Crystals of space group Pmc2_1, Young's modulus, formation energy and density

I ran PET-OMat-S calculations in UPET on 12 crystals of space group Pmc2_1 to get their Young's modulus, formation energy and density. The table gives the results.

\begin{tabular}{lrrr}
\hline
crystal & Young's modulus (GPa) & formation energy (eV/atom) & density (g/cm³) \\
\hline
ZrHfSi2 & 220.6 & -0.8770 & 7.8 \\
CoCuSiGe & 131.5 & -0.1155 & 6.9 \\
Pt2WSi3 & 229.6 & -0.4966 & 12.1 \\
HfPdSi2 & 107.6 & -0.4828 & 8.7 \\
TiVCo2Si2 & 248.2 & -0.7063 & 6.0 \\
NbPt2Si3 & 200.2 & -0.6308 & 10.1 \\
CoAgSiGe & 85.1 & -0.0587 & 7.3 \\
CoIrSi2 & 259.7 & -0.5977 & 9.8 \\
TaPt2Si3 & 204.3 & -0.5858 & 11.7 \\
VPt2Si3 & 206.0 & -0.5864 & 10.0 \\
TiTaSi2 & 248.2 & -0.6178 & 7.8 \\
FeCoNi & 167.3 & 0.0236 & 8.7 \\
\hline
\end{tabular}

Crystals with a higher formation energy mostly have a lower Young's modulus, though not without exceptions. An exception I find is Pt2WSi3, whose formation energy (-0.4966 eV/atom) is higher than that of NbPt2Si3 (-0.6308 eV/atom) while its Young's modulus (229.6 GPa) is higher than that of NbPt2Si3 (200.2 GPa).

The Young's modulus ranges from 85.1 GPa for CoAgSiGe to 259.7 GPa for CoIrSi2. The series VPt2Si3 206.0 GPa, NbPt2Si3 200.2 GPa, TaPt2Si3 204.3 GPa shows no consistent direction in the Young's modulus.